Degree of spin polarisation near the Fermi level and net spin moment per atom across crystals of two elements

The table lists the degree of spin polarisation near the Fermi level and net spin moment per atom of 13 crystals of two elements, calculated with SCAN in VASP. The geometries used here were relaxed with PBEsol beforehand. The mean atomic mass follows from the formula alone and was not calculated.

| crystal | structure | degree of spin polarisation (%) | mean atomic mass (u) | net moment per atom (μB) |
|---|---|---|---|---|
| TiPt2 | Cmmm | 42 | 146.0 | 0.188 |
| Ru3Sn2 | R-3m | 30 | 108.1 | 0.336 |
| MnTe | rock salt | 2 | 91.3 | 2.361 |
| SmS | rock salt | 83 | 91.2 | 2.936 |
| Co2Pd | I4/mcm | 79 | 74.8 | 1.447 |
| ZnCo | WC type | 61 | 62.2 | 0.877 |
| CoCu | P4/nmm | 48 | 61.2 | 0.890 |
| Co3Cu | P4/mmm | 61 | 60.1 | 1.313 |
| Co4Ni3 | I4/mmm | 62 | 58.8 | 1.345 |
| V3Ga | Pm-3n | 31 | 55.6 | 0.414 |
| MoO2 | P4_2/mnm | 100 | 42.6 | 0.667 |
| CrO2 | P4_2/mnm | 100 | 28.0 | 0.667 |
| VO2 | rutile | 100 | 27.6 | 0.333 |

The mean atomic mass of MnTe and of SmS is almost equal, 91.3 u and 91.2 u, yet the degree of spin polarisation near the Fermi level differs clearly, 2 % against 83 %. Where the mean atomic mass is higher, the degree of spin polarisation near the Fermi level is usually lower. SmS and V3Ga are an exception. With 91.2 u against 55.6 u, SmS has the higher mean atomic mass, yet its degree of spin polarisation near the Fermi level of 83 % is higher than the 31 % of V3Ga.